The following table gives calculated Young's modulus, effective hole mass and bulk modulus for 11 crystals that contain tellurium. The calculations used PBEsol and were carried out in VASP.

```
crystal	Young's modulus (GPa)	hole mass (mₑ)	bulk modulus (GPa)
ZnTe (P6_222)	74.2	0.1	55
Cd5Te4Se (I-4m2)	38.7	0.1	43
ZnCd2Te3 (I-4m2)	44.4	0.2	44
Zn2AlAuTe4 (I-42m)	58.0	0.2	53
Zn2Cd2TeSe3 (P3m1)	50.9	0.2	54
NaLiZn3Te4 (P-43m)	43.3	0.2	35
Mg2CdTe2Se (P3m1)	36.4	0.3	41
Al2CdTe2Se2 (C2)	46.6	0.3	34
Mg3Zn2CdTe6 (P3m1)	38.4	0.3	41
SrTeO3 (P2_1/m)	59.5	0.5	56
ZrTeO4 (Cmmm)	187.8	2.6	180
```

In most rows, a higher bulk modulus is paired with a higher Young's modulus. Treat this as a tendency, not a rule. A counterexample: Cd5Te4Se (bulk modulus 43 GPa, Young's modulus 38.7 GPa) and Al2CdTe2Se2 (bulk modulus 34 GPa, Young's modulus 46.6 GPa). The bulk modulus of Cd5Te4Se is higher, yet its Young's modulus is lower. The bulk modulus spans a range from 34 GPa for Al2CdTe2Se2 up to 180 GPa for ZrTeO4.